The gap between filled and empty levels and maximum atomic spin moment of 6 carbon-doped crystals follow, all computed in SIESTA with PBEsol.

```
crystal     crystal structure                     defect  gap between filled and empty levels (eV)  max. spin moment of an atom (μB)
Si3Ge3N8                   Pm  C-doped, cell of 28 atoms                                     0.399                             0.726
Ge3N4                  P6_3/m  C-doped, cell of 42 atoms                                     0.756                             0.558
ZrSi2Ge3N8               R-3m  C-doped, cell of 28 atoms                                     0.185                             0.557
Si2GeN4                    Pm  C-doped, cell of 28 atoms                                     0.329                             0.551
HfGe2N4                    Cc  C-doped, cell of 28 atoms                                     0.272                             0.403
GaAl3N4                 P-43m  C-doped, cell of 32 atoms                                     0.000                             0.373
```

The gap between filled and empty levels is largest for C-doped Ge3N4, at 0.756 eV, and smallest for C-doped GaAl3N4, at 0.000 eV. A larger gap between filled and empty levels mostly goes with a larger maximum atomic spin moment. Compare C-doped Ge3N4 with C-doped Si3Ge3N8: the gap between filled and empty levels of C-doped Ge3N4 is larger at 0.756 eV (against 0.399 eV), but its maximum atomic spin moment of 0.558 μB is smaller than the 0.726 μB of C-doped Si3Ge3N8.